### Maximum gap near the Fermi level and substitution energy of point defects in crystals that contain sulfur

Below are 8 point defects in crystals that contain sulfur with their maximum gap near the Fermi level and substitution energy. All values were calculated with r2SCAN+rVV10 using VASP.

| crystal | crystal structure | defect | max. gap near the Fermi level (eV) | substitution energy (eV) |
|---|---|---|---|---|
| Bi4Sb2Te8S | C2/m | Mg-doped, cell of 30 atoms | 0.66 | -1.15 |
| SnS2 | P6_3mc | Y-doped, cell of 24 atoms | 1.16 | -2.54 |
| Sb2S3 | Pnma | Pt-doped, cell of 40 atoms | 1.10 | 1.02 |
| HfS2 | CdI2 type | Mg-doped, cell of 27 atoms | 1.41 | 4.24 |
| ZnPbS2 | R3m | F-doped, cell of 28 atoms | 1.14 | -0.86 |
| PdGeS3 | C2/m | Ga-doped, cell of 30 atoms | 1.17 | 0.01 |
| MoS2 | P6_3/mmc | Ga-doped, cell of 24 atoms | 0.60 | 4.87 |
| WSeS | P-6m2 | P-doped, cell of 24 atoms | 0.72 | 1.71 |

In this table, maximum gap near the Fermi level and substitution energy show no clear relation. Maximum gap near the Fermi level ranges from 0.60 eV for Ga-doped MoS2 to 1.41 eV for Mg-doped HfS2.

The defects are neutral, and their energies refer to atoms exchanged with the pure elements.